This table gives band gaps for 10 crystals of space group R3m that contain oxygen. They were computed in Quantum ESPRESSO at the PBEsol level. The crystal structures were relaxed beforehand with PBE. The mean atomic mass is taken from the formula rather than from the calculations.

| crystal | band gap (eV) | mean atomic mass (u) |
|---|---|---|
| LiNbO3 | 2.777 | 29.6 |
| NaNbO3 | 2.393 | 32.8 |
| KNaNb2O6 | 2.381 | 34.4 |
| TiZnCO | 0.000 | 35.3 |
| KNbO3 | 2.416 | 36.0 |
| Mn2SbAsO6 | 0.000 | 40.3 |
| Fe2SbAsO6 | 0.168 | 40.4 |
| ScZnInO4 | 1.663 | 41.3 |
| CdCoO2 | 0.000 | 50.8 |
| CdCuO2 | 0.000 | 52.0 |

Crystals with a higher mean atomic mass mostly have a smaller band gap. ScZnInO4 and TiZnCO go against this tendency. The mean atomic mass of ScZnInO4 is higher (41.3 u against 35.3 u), yet its band gap is larger: 1.663 eV against 0.000 eV.

Although their mean atomic masses are close (35.3 u for TiZnCO, 36.0 u for KNbO3), the band gap of TiZnCO is 0.000 eV and that of KNbO3 is 2.416 eV. The band gap follows no steady trend in the series LiNbO3 2.777 eV, NaNbO3 2.393 eV, KNbO3 2.416 eV.